# Crystals of space group P3m1: band gaps

I ran HSE06 calculations in VASP for 12 crystals of space group P3m1, and the table collects their band gaps. I used structures that had already been relaxed with PBE. The mean atomic mass needs no calculation and follows directly from each formula.

| crystal | band gap (eV) | mean atomic mass (u) |
|---|---|---|
| SnPbBi2 | 0.000 | 186 |
| ZnPbTe2 | 1.043 | 132 |
| CdHg2Se3 | 0.207 | 125 |
| Cd8Te3Se4S | 0.815 | 102 |
| Al2GaSb3 | 1.105 | 81 |
| Al3Sb2As | 1.017 | 67 |
| CdZnS2 | 2.421 | 60 |
| RuMoN2 | 0.000 | 56 |
| YScGaN3 | 1.897 | 41 |
| YScAlN3 | 1.381 | 34 |
| YScBN3 | 1.151 | 31 |
| Si2GeC3 | 2.809 | 27 |

I find a steady rise in band gap along YScBN3 1.151 eV, YScAlN3 1.381 eV, YScGaN3 1.897 eV, as one element moves down its group. On the whole, mean atomic mass falls as band gap rises in this table, with some exceptions. One exception is ZnPbTe2: its band gap is larger than that of RuMoN2 (1.043 eV against 0.000 eV), yet its mean atomic mass is higher (132 u against 56 u).